## Exercise: bulk modulus, basal-plane product of resistivity and mean free path and basal-plane Drude plasma energy for a set of crystals of three elements

Using VASP 6.6.1 with PBEsol, the bulk modulus, basal-plane product of resistivity and mean free path and basal-plane Drude plasma energy were calculated for each of 9 crystals of three elements, and the table records the results.

```
crystal   structure  bulk modulus (GPa)  basal-plane product of resistivity and mean free path (×10⁻¹⁶ Ω m²)  basal-plane Drude plasma energy (eV)
TaMoN          P3m1                 286                                                                  7.3                                  6.37
AlCuIr2        P3m1                 240                                                                  8.8                                  5.30
Nb2CuRu      P4/mmm                 210                                                                  8.0                                  5.50
NbCrGe         P3m1                 161                                                                 12.5                                  4.07
AlCuAu2       I-4m2                 161                                                                 10.7                                  7.01
AlGa2Co2      P-3m1                 153                                                                  7.7                                  4.90
Al4CuMo      I4/mmm                 111                                                                 28.2                                  4.10
BaPd2Bi2     P4/mmm                  59                                                                 19.7                                  4.30
SrAl2Ga2      P-3m1                  48                                                                 12.5                                  5.18
```

On the whole, the basal-plane product of resistivity and mean free path was smaller where the bulk modulus was higher. For AlCuIr2 compared with AlGa2Co2, the tendency was reversed. The bulk modulus was 240 GPa against 153 GPa, while the basal-plane product of resistivity and mean free path was 8.8 ×10⁻¹⁶ Ω m² against 7.7 ×10⁻¹⁶ Ω m², so AlCuIr2 had the higher bulk modulus and still the larger basal-plane product of resistivity and mean free path. In this set, the bulk modulus ranged from 48 GPa for SrAl2Ga2 to 286 GPa for TaMoN.